### Computed mean nearest-neighbour distance, elastic constant C12 and elastic constant C13 for crystals of space group I4/mmm that contain tin

Each of the 11 crystals of space group I4/mmm that contain tin below is given with its mean nearest-neighbour distance, elastic constant C12 and elastic constant C13. These were calculated with PET-MAD-S 1.6 in UPET.

| crystal | mean nearest-neighbour distance (Å) | C12 (GPa) | C13 (GPa) |
|---|---|---|---|
| SnPb4Te5 | 3.239 | 45.10 | 5.4 |
| Cu2Sn | 2.582 | 92.17 | 83.1 |
| SnPb4Se5 | 3.056 | 51.00 | 15.2 |
| InCuSn | 2.810 | 47.52 | 42.6 |
| Sn3Te2S | 3.001 | 43.71 | 10.2 |
| CuAgSn | 2.718 | 49.23 | 69.0 |
| SnPb2TeSe2 | 3.080 | 46.47 | 12.3 |
| BaSn2P2 | 2.881 | 31.13 | 16.9 |
| Rh2IrSn | 2.763 | 164.23 | 173.2 |
| Cd2SnTe3 | 3.043 | 35.76 | 26.2 |
| Sn5Te4S | 3.062 | 43.22 | 7.7 |

Most pairs of crystals follow one pattern. The one with the higher elastic constant C13 has the smaller mean nearest-neighbour distance. SnPb4Se5 and Sn3Te2S go against this. The elastic constant C13 of SnPb4Se5 is higher, 15.2 GPa against 10.2 GPa. Yet its mean nearest-neighbour distance is larger, 3.056 Å against 3.001 Å. The mean nearest-neighbour distance ranges from 2.582 Å for Cu2Sn to 3.239 Å for SnPb4Te5.